## Films that contain oxygen: mean nearest-neighbour distance, surface energy and ionisation energy

For 10 films that contain oxygen, the mean nearest-neighbour distance, surface energy and ionisation energy listed here were obtained from calculations with PBEsol, carried out in VASP.

| crystal | crystal structure | film | mean nearest-neighbour distance (Å) | surface energy (J/m²) | ionisation energy (eV) |
|---|---|---|---|---|---|
| NaLaO2(001) | I4_1/amd | 14.2 Å | 2.38 | 0.51 | 3.2 |
| HfGeO4(001) | I4_1/a | 5.2 Å | 1.83 | 1.13 | 7.5 |
| LiAlO2(11-20) | R-3m | 8.4 Å | 1.88 | 2.20 | 5.9 |
| MgCuO2(100) | Pmn2_1 | 6.6 Å | 1.84 | 0.94 | 5.7 |
| HfSiO4(100) | P4/nbm | 7.5 Å | 1.74 | 0.97 | 7.5 |
| GeSnO4(100) | I-4m2 | 5.8 Å | 1.89 | 0.86 | 6.4 |
| HfO2(010) | P2_1/c | 5.2 Å | 1.96 | 2.66 | 3.9 |
| LaYO3(11-20) | P-3m1 | 5.7 Å | 2.22 | 1.29 | 3.9 |
| TiO2(001) | Pbcn | 9.8 Å | 1.83 | 1.17 | 7.0 |
| NbGaO4(110) | C2/m | 3.6 Å | 1.87 | 0.71 | 7.6 |

As a rule, the ionisation energy and the mean nearest-neighbour distance move in opposite directions in this table, although individual crystals may depart from this. An exception is found in NbGaO4(110) and TiO2(001). The ionisation energy of NbGaO4(110) is higher (7.6 eV against 7.0 eV), but its mean nearest-neighbour distance, at 1.87 Å, is larger than that of TiO2(001), at 1.83 Å.